### The Fermi velocity, maximum zone-centre phonon frequency without LO shift and density of states near the Fermi level of crystals of space group P4/mmm compared

Here we look at 9 crystals of space group P4/mmm. Their Fermi velocity, maximum zone-centre phonon frequency without LO shift and density of states near the Fermi level, given in the table, come from calculations with PBEsol carried out in SIESTA 5.4.2.

```
crystal  mean Fermi velocity (×10⁵ m/s)  max. phonon at Γ, no LO shift (cm⁻¹)  DOS within 0.2 eV of the Fermi level (states/eV per atom)
ScTa                               3.52                                 140.9                                                        1.2
TeSe                              14.64                                 160.3                                                        0.5
MgCdTe2                            4.12                                 168.8                                                        0.2
HgGeTeS                            5.89                                 172.9                                                        0.3
TaNb                               5.73                                 194.8                                                        1.2
In2Co                              4.53                                 232.6                                                        0.7
NiRu                               3.71                                 238.8                                                        1.4
TaCo2Ru                            3.17                                 253.5                                                        1.0
NbTeF2                             4.71                                 550.2                                                        0.6
```

No clear connection between the maximum zone-centre phonon frequency without LO shift and the density of states near the Fermi level can be read from these values. The maximum zone-centre phonon frequency without LO shift ranges from 140.9 cm⁻¹ for ScTa up to 550.2 cm⁻¹ for NbTeF2.